For 11 films with (11-20) faces, the electron affinity, minimum direct gap and ionisation energy were calculated with LDA in CP2K and collected in the table below. The crystal structures had been relaxed with PBE before these calculations.

| crystal | crystal structure | film | electron affinity (eV) | minimum direct gap (eV) | ionisation energy (eV) |
|---|---|---|---|---|---|
| AlInO3(11-20) | R3c | 7.8 Å | 5.35 | 1.56 | 6.9 |
| Si3C(11-20) | P3m1 | 6.8 Å | 4.63 | 0.53 | 4.8 |
| ZnCd2SeS2(11-20) | P3m1 | 8.3 Å | 4.46 | 1.53 | 6.0 |
| GaAlN2(11-20) | P3m1 | 4.8 Å | 4.25 | 1.49 | 5.7 |
| MgZnO2(11-20) | P3m1 | 9.9 Å | 4.20 | 1.88 | 6.1 |
| ScGaO3(11-20) | R-3 | 10.4 Å | 4.00 | 2.95 | 6.9 |
| CdPbTeSe(11-20) | R3m | 6.5 Å | 3.64 | 1.67 | 5.2 |
| MgZnSe2(11-20) | R3m | 4.1 Å | 3.60 | 2.66 | 6.3 |
| Ge2Sn(11-20) | P-3m1 | 6.4 Å, H-capped | 3.60 | 1.21 | 4.5 |
| Si3GeSn2(11-20) | P3m1 | 6.3 Å, H-capped | 3.34 | 1.43 | 4.7 |
| Si2Ge3Sn(11-20) | P3m1 | 6.2 Å, H-capped | 3.30 | 1.44 | 4.6 |

In most pairs of crystals, the one with the larger minimum direct gap also had the higher ionisation energy. Not every pair followed it. MgZnO2(11-20) had a larger minimum direct gap than AlInO3(11-20) (1.88 eV against 1.56 eV), but an ionisation energy of 6.1 eV, which was lower than the 6.9 eV of AlInO3(11-20). Likewise, CdPbTeSe(11-20) had a larger minimum direct gap than ZnCd2SeS2(11-20), 1.67 eV compared with 1.53 eV. Its ionisation energy, at 5.2 eV, was nevertheless lower than the 6.0 eV recorded for ZnCd2SeS2(11-20). The 3 crystals that contain oxygen had a mean ionisation energy of 6.6 eV, the others one of 5.2 eV.